### Maximum atomic spin moments for crystals that contain oxygen

For 7 crystals that contain oxygen, the maximum atomic spin moments were calculated in VASP at the r2SCAN level and are listed in the table. The crystal structures were relaxed beforehand with PBEsol. Unlike the other columns, the mean atomic mass needs no calculation and follows from the formula.

| crystal | structure | max. spin moment of an atom (μB) | mean atomic mass (u) |
|---|---|---|---|
| ZnNi4O5 | C2/m | 1.68 | 38.0 |
| MnFe4CoO8 | F-43m | 4.23 | 33.2 |
| EuO | R3m | 6.43 | 84.0 |
| NdClO | P4/nmm | 2.67 | 65.2 |
| LaGa2FeO6 | I-42m | 4.04 | 43.0 |
| CaV4O8 | R-3m | 1.55 | 28.6 |
| CrNiO4 | Pnma | 1.58 | 29.1 |

- Across the table the maximum atomic spin moment ranges from 1.55 μB for CaV4O8 to 6.43 μB for EuO.
- Sorting by maximum atomic spin moment roughly sorts by mean atomic mass too: a larger maximum atomic spin moment mostly goes with a higher mean atomic mass.
- An exception appears with MnFe4CoO8, whose maximum atomic spin moment of 4.23 μB exceeds that of NdClO (2.67 μB). Its mean atomic mass, 33.2 u, is nevertheless lower than that of NdClO, 65.2 u.